# Band gaps for a set of crystals of space group I4_1md that contain oxygen

We calculated the band gaps of 8 crystals of space group I4_1md that contain oxygen with LDA. The runs were done in GPAW. The table shows the results. Relaxation of the structures was done earlier, with PBEsol. The mean atomic mass comes from the formula, not from the calculations.

```
crystal  mean atomic mass (u)  band gap (eV)
SiCO4                   17.35           4.94
HfSiO4                  45.10           3.16
SiGeO4                  27.45           2.94
SnSiO4                  35.13           2.36
HfTiO4                  48.39           2.34
ZrTiO4                  33.85           2.31
TiSiO4                  23.32           1.49
GeSnO4                  42.56           0.97
```

The largest value of the band gap is 4.94 eV, for SiCO4. The smallest is 0.97 eV, for GeSnO4. No clear tendency connects the mean atomic mass with the band gap in these crystals. Split the table into the 5 crystals that contain silicon and the rest. The mean band gap is 2.98 eV for the first group and 1.87 eV for the second.